Calculations with PBE in the unnamed plane-wave code gave the density and shortest interatomic distance shown here. The table contains 11 crystals that contain beryllium. The mean atomic mass follows directly from the formula of each crystal.

| crystal | structure | density (g/cm³) | mean atomic mass (u) | shortest distance (Å) |
|---|---|---|---|---|
| BeTe | rock salt | 5.9 | 68.31 | 2.681 |
| BeTe | zinc blende | 5.0 | 68.31 | 2.452 |
| BeBr2 | P4_2/mnm | 3.2 | 56.27 | 2.287 |
| BeBr2 | fluorite | 4.1 | 56.27 | 2.808 |
| BeSe | zinc blende | 4.2 | 43.99 | 2.242 |
| Be3As2 | P-3m1 | 4.3 | 35.38 | 2.265 |
| BeS | rock salt | 2.8 | 20.54 | 2.315 |
| BeS | zinc blende | 2.4 | 20.54 | 2.111 |
| BeS | P6_422 | 2.5 | 20.54 | 2.162 |
| BeO | wurtzite | 3.0 | 12.51 | 1.656 |
| Be2C | Fm-3m | 2.5 | 10.01 | 1.874 |

Crystals with a larger shortest interatomic distance mostly have a higher mean atomic mass as well. This is a tendency, and exceptions occur. BeS (rock salt) and BeSe form an exception. The shortest interatomic distance of BeS (rock salt) is 2.315 Å, against 2.242 Å for BeSe. The mean atomic mass of BeS (rock salt) is 20.54 u, which is lower than the 43.99 u of BeSe.

With PBE, volumes are usually a little too large. This makes the densities a little too low.